Table of ionisation energy, electron affinity and minimum direct gap for films with (001) faces

The table below lists the ionisation energy, electron affinity and minimum direct gap of 6 films with (001) faces, calculated with LDA in VASP. The geometries come from an earlier relaxation with HSE06.

| crystal | crystal structure | film | ionisation energy (eV) | electron affinity (eV) | minimum direct gap (eV) |
|---|---|---|---|---|---|
| TlCl(001) | rock salt | 19.0 Å | 5.764 | 3.151 | 2.618 |
| RhSbS(001) | P2_13 | 12.0 Å | 5.091 | 4.851 | 0.274 |
| GeN2(001) | Pa-3 | 7.0 Å | 5.302 | 4.216 | 1.618 |
| Ca2PN3(001) | Cmce | 5.6 Å | 4.413 | 2.246 | 2.167 |
| Bi2SO2(001) | Pnnm | 7.6 Å | 5.243 | 3.605 | 1.693 |
| Sr5TeSe4(001) | I4/m | 12.6 Å | 4.769 | 2.763 | 2.005 |

At 2.618 eV, TlCl(001) has the largest minimum direct gap in the table, and RhSbS(001), at 0.274 eV, has the smallest. Across the table, the electron affinity is usually smaller where the minimum direct gap is larger. Against this tendency, the electron affinity of TlCl(001) is larger than that of Ca2PN3(001), 3.151 eV as opposed to 2.246 eV, even though TlCl(001) has the larger minimum direct gap of the two (2.618 eV as opposed to 2.167 eV).